For each of 8 crystals of space group Fmmm that contain nitrogen, the lattice parameter b and band gap were calculated using PBEsol as implemented in Quantum ESPRESSO, and the results are collected in the following table.

```
crystal       b (Å)  band gap (eV)
V2FeCo5N2      7.32          0.000
TiTaN2O        7.58          0.000
TaAlN2O        7.73          0.000
LaTaN2O        7.97          0.629
TaSbN2O        8.03          0.290
BaCo2CN        8.58          0.000
YScAl2N4       8.70          0.671
Ca2LiMg2B3N6   9.06          1.963
```

Ca2LiMg2B3N6 shows the largest lattice parameter b of all entries, 9.06 Å. At the other end of the range lies V2FeCo5N2, with 7.32 Å. There is a broad tendency for the lattice parameter b to increase with the band gap: entries with a larger band gap mostly show a larger lattice parameter b. The trend does not hold for LaTaN2O and BaCo2CN. The band gap is larger for LaTaN2O (0.629 eV) than for BaCo2CN (0.000 eV), but the lattice parameter b of LaTaN2O, 7.97 Å, is smaller than the 8.58 Å of BaCo2CN. A mean lattice parameter b of 7.83 Å is found for the 4 crystals that contain tantalum, and a mean of 8.41 Å for all others.

With PBEsol, calculated band gaps typically fall below measured ones.